Table of crystals that contain palladium with elastic constant C11 and volume per atom

The following table holds elastic constant C11 and volume per atom of 9 crystals that contain palladium, as computed with CHGNet 0.3.0 in the chgnet package. Unlike the other columns, the mean atomic mass is read off the formula rather than computed.

| crystal | structure | C11 (GPa) | mean atomic mass (u) | volume per atom (Å³) |
|---|---|---|---|---|
| Be5Pd | F-43m | 177.1 | 25.25 | 9.041 |
| CoCu3Pd4O8 | R-3m | 153.1 | 50.20 | 11.372 |
| Mg2Pd | antifluorite | 62.9 | 51.68 | 21.309 |
| LiGa2Pd | Heusler | 54.9 | 63.20 | 14.938 |
| Cu3Pd | Cu3Au type | 161.4 | 74.26 | 12.795 |
| MgPd3 | Cu3Au type | 139.5 | 85.89 | 15.694 |
| CaPd5 | P6/mmm | 138.4 | 95.36 | 18.638 |
| CdPd | WC type | 111.8 | 109.41 | 17.920 |
| Cd3Pd | Cu3Au type | 95.3 | 110.91 | 19.275 |

The table shows the elastic constant C11 mostly running against the volume per atom: larger volume per atom, lower elastic constant C11. CaPd5 and LiGa2Pd do not fit the tendency. With the larger volume per atom (18.638 Å³ against 14.938 Å³), CaPd5 still has the higher elastic constant C11 (138.4 GPa against 54.9 GPa). For the elastic constant C11, Be5Pd leads the table with 177.1 GPa, and LiGa2Pd comes last with 54.9 GPa.